# Calculated work function, mean nearest-neighbour distance and surface energy for films with (001) faces

For 16 films with (001) faces, work function, mean nearest-neighbour distance and surface energy were calculated with LDA using VASP. The results are tabulated below.

| crystal | crystal structure | film | work function (eV) | mean nearest-neighbour distance (Å) | surface energy (J/m²) |
|---|---|---|---|---|---|
| Al(001) | fcc | 10.1 Å | 4.5 | 2.8180 | 1.1 |
| TiAl2(001) | I4_1/amd | 6.0 Å | 4.5 | 2.6967 | 1.8 |
| PtMo(001) | Pmma | 9.8 Å | 5.4 | 2.6767 | 2.7 |
| W(001) | bcc | 11.0 Å | 4.4 | 2.6622 | 4.4 |
| PtSn4(001) | Ccce | 6.4 Å | 4.4 | 2.6273 | 0.8 |
| Ru(001) | fcc | 9.4 Å | 5.2 | 2.5942 | 3.7 |
| SeS(001) | P4/mmm | 13.7 Å | 5.3 | 2.5825 | 0.2 |
| WSi2(001) | I4/mmm | 7.8 Å | 4.7 | 2.5356 | 2.8 |
| W2MoSi6(001) | C222 | 13.1 Å | 4.5 | 2.4938 | 2.3 |
| NiCu(001) | C2/m | 12.6 Å | 5.0 | 2.4063 | 2.4 |
| Co2NiSi6(001) | Immm | 16.8 Å | 5.2 | 2.2801 | 2.0 |
| NiSi(001) | Pnma | 13.7 Å | 4.6 | 2.2435 | 2.2 |
| CuS(001) | Cmcm | 21.1 Å | 4.0 | 2.1631 | 0.8 |
| Sr2CuO4(001) | I4/mmm | 6.0 Å | 4.1 | 2.0804 | 0.7 |
| TiN(001) | rock salt | 10.4 Å | 3.2 | 2.0442 | 1.7 |
| TiB(001) | Pnma | 6.7 Å | 3.9 | 1.9856 | 3.5 |

In this set, the surface energy does not follow the work function in any clear way. Of the crystals listed, W(001) has the highest surface energy (4.4 J/m²) and SeS(001) the lowest surface energy (0.2 J/m²). Averaged over the 3 crystals that contain tungsten, the surface energy is 3.2 J/m². For the rest it is 1.8 J/m².